Surface energy and mean nearest-neighbour distance of films that contain selenium

For 12 films that contain selenium, the surface energy and mean nearest-neighbour distance were calculated with PET-OMAD-S using UPET, and the results are collected in the table.

```
crystal          crystal structure    film  surface energy (J/m²)  mean nearest-neighbour distance (Å)
GaCuSe2(110)                 I-42d   8.1 Å                   0.39                                 2.35
InCuSe2(110)                 I-42d   8.2 Å                   0.37                                 2.40
ZnSe(110)              zinc blende  11.9 Å                   0.39                                 2.40
AlAgSe2(110)                 I-42d  10.4 Å                   0.37                                 2.42
ZnCdSe2(11-20)                 R3m   6.2 Å                   0.36                                 2.45
Na3PSe4(100)               P-42_1c   7.4 Å                   0.26                                 2.48
MgSe(110)              zinc blende   4.2 Å                   0.42                                 2.50
ZnCdTeSe(11-20)                R3m   6.6 Å                   0.34                                 2.50
Mg4TeSe3(11-20)                R3m   8.7 Å                   0.40                                 2.55
Rb2Pd3Se4(010)                Fddd   5.5 Å                   0.66                                 2.60
Rb2Se3(110)                 Cmc2_1  18.7 Å                   0.17                                 2.79
PbSe(110)                rock salt   8.7 Å                   0.33                                 2.86
```

The mean nearest-neighbour distance ranged from 2.35 Å for GaCuSe2(110) to 2.86 Å for PbSe(110), so these two crystals had the smallest and the largest mean nearest-neighbour distance in the set. Within this set, knowing the surface energy of a crystal said little about its mean nearest-neighbour distance.